The table lists the linear thermal expansion coefficient at 300 K, Debye temperature, effective electron mass and lattice parameter a of 13 crystals of space group P-43m that contain antimony. All values were calculated with PBEsol in VASP 6.6.1.

| crystal | linear thermal expansion at 300 K (×10⁻⁶/K) | elastic Debye temperature (K) | electron mass (mₑ) | a (Å) |
|---|---|---|---|---|
| YSc3Pt4Sb4 | 9 | 294.17 | 1.139 | 6.369 |
| Nb3VFe4Sb4 | 7 | 392.02 | 0.400 | 5.852 |
| B4Sb3P | 4 | 535.57 | 0.316 | 5.052 |
| Nb4Fe3RuSb4 | 6 | 387.50 | 0.304 | 5.952 |
| Ta3NbRu4Sb4 | 6 | 324.65 | 0.297 | 6.123 |
| B4SbP3 | 4 | 787.70 | 0.292 | 4.700 |
| TaNb3Ru4Sb4 | 6 | 339.89 | 0.280 | 6.122 |
| Nb4Fe4Sb3As | 7 | 421.03 | 0.275 | 5.829 |
| Al4SbP3 | 3 | 430.70 | 0.227 | 5.642 |
| Al4Sb3As | 4 | 300.14 | 0.169 | 6.046 |
| Al3InSb4 | 4 | 252.81 | 0.118 | 6.252 |
| Al3GaSb4 | 5 | 273.63 | 0.111 | 6.155 |
| Y3ScPt4Sb4 | 9 | 279.42 | 0.085 | 6.477 |

B4SbP3 has the highest Debye temperature in the table, 787.70 K. Al3InSb4 has the lowest Debye temperature, 252.81 K. In most cases, the Debye temperature is lower where the lattice parameter a is larger. This is a tendency, not a rule. Compare YSc3Pt4Sb4 and Al3GaSb4. YSc3Pt4Sb4 has the larger lattice parameter a, 6.369 Å against 6.155 Å. But its Debye temperature is higher, 294.17 K against 273.63 K. Y3ScPt4Sb4 and Al3InSb4 are another exception. Y3ScPt4Sb4 has the larger lattice parameter a (6.477 Å against 6.252 Å), but its Debye temperature is higher: 279.42 K against 252.81 K.